The following table reports calculated elastic constant C13, elastic constant C33 and Young's modulus for 8 crystals that contain tellurium, obtained with rVV10 in the unnamed plane-wave code.

```json
[
  {"crystal": "AlSnTe3", "structure": "P-31m", "C13 (GPa)": 10.3, "C33 (GPa)": 31.0, "Young's modulus (GPa)": 21.79},
  {"crystal": "ZrTeSe", "structure": "P6_3mc", "C13 (GPa)": 14.2, "C33 (GPa)": 36.6, "Young's modulus (GPa)": 36.12},
  {"crystal": "PTeI", "structure": "P3m1", "C13 (GPa)": 16.2, "C33 (GPa)": 36.9, "Young's modulus (GPa)": 43.79},
  {"crystal": "GeBi2Te2S2", "structure": "R3m", "C13 (GPa)": 21.1, "C33 (GPa)": 39.4, "Young's modulus (GPa)": 45.69},
  {"crystal": "Sb2Te2Se", "structure": "R-3m", "C13 (GPa)": 22.6, "C33 (GPa)": 40.7, "Young's modulus (GPa)": 51.15},
  {"crystal": "SnSb2Te2Se2", "structure": "R3m", "C13 (GPa)": 24.8, "C33 (GPa)": 41.5, "Young's modulus (GPa)": 51.72},
  {"crystal": "ZrTeSe", "structure": "P-3m1", "C13 (GPa)": 12.9, "C33 (GPa)": 42.5, "Young's modulus (GPa)": 49.61},
  {"crystal": "GeBi3SbTe7", "structure": "P3m1", "C13 (GPa)": 25.1, "C33 (GPa)": 47.0, "Young's modulus (GPa)": 54.71}
]
```

With a Young's modulus of 54.71 GPa, GeBi3SbTe7 stands at the upper end of the range, while AlSnTe3, at 21.79 GPa, marks the lower end. For the majority of entries, a crystal whose elastic constant C33 is higher than that of another also has a higher Young's modulus. For ZrTeSe (P-3m1) and Sb2Te2Se the trend is reversed: ZrTeSe (P-3m1) has the higher elastic constant C33 of the two (42.5 GPa against 40.7 GPa), while its Young's modulus is lower (49.61 GPa against 51.15 GPa). A mean Young's modulus of 52.53 GPa is found for the 3 crystals that contain antimony, and one of 39.40 GPa for all others.